### Table of density and mean nearest-neighbour distance for crystals of four elements

Here the calculated density and mean nearest-neighbour distance are shown for 10 crystals of four elements. The values come from LDA calculations carried out in Quantum ESPRESSO.

| crystal | density (g/cm³) | mean nearest-neighbour distance (Å) |
|---|---|---|
| InCoCuAu (F-43m) | 12.91 | 2.6274 |
| HfTa2NbO8 (Cmm2) | 9.14 | 1.9884 |
| WMoTe2Se2 (P-6m2) | 8.84 | 2.6086 |
| HfTiGeO6 (P3m1) | 7.76 | 2.0151 |
| BaZr2PbO6 (Pmm2) | 7.29 | 2.1631 |
| HfTi3AlN3 (P-3m1) | 7.11 | 2.1798 |
| In2Cd3SnO8 (Cm) | 7.06 | 2.0943 |
| Ba2ZnMoO6 (Fm-3m) | 6.91 | 2.1118 |
| Mg4Ag4Sb3As (P-43m) | 6.32 | 2.7246 |
| K2TaNbO6 (Fm-3m) | 6.01 | 2.1408 |

Knowing the density of a crystal in this set says little about its mean nearest-neighbour distance. It should be kept in mind that some of these crystals exist only on paper, and calculations of this kind cannot show whether all of them can be made.